Calculated values of the density and lattice parameter a are presented for 6 crystals of space group P-3m1 that contain sulfur. The calculations were carried out with VASP at the optB88-vdW level.

```
crystal    density (g/cm³)   a (Å)
K3NaS2O8              2.74  5.6566
Pb3SeS2               7.64  4.2797
HgPb2SeS2             8.09  4.2123
Sn3SeS2               5.34  4.1835
CdPb2SeS2             7.24  4.1662
HfTiS4                4.69  3.5373
```

Values of the lattice parameter a range from 3.5373 Å for HfTiS4 to 5.6566 Å for K3NaS2O8. For the crystals listed, knowledge of the density gives little indication of the lattice parameter a.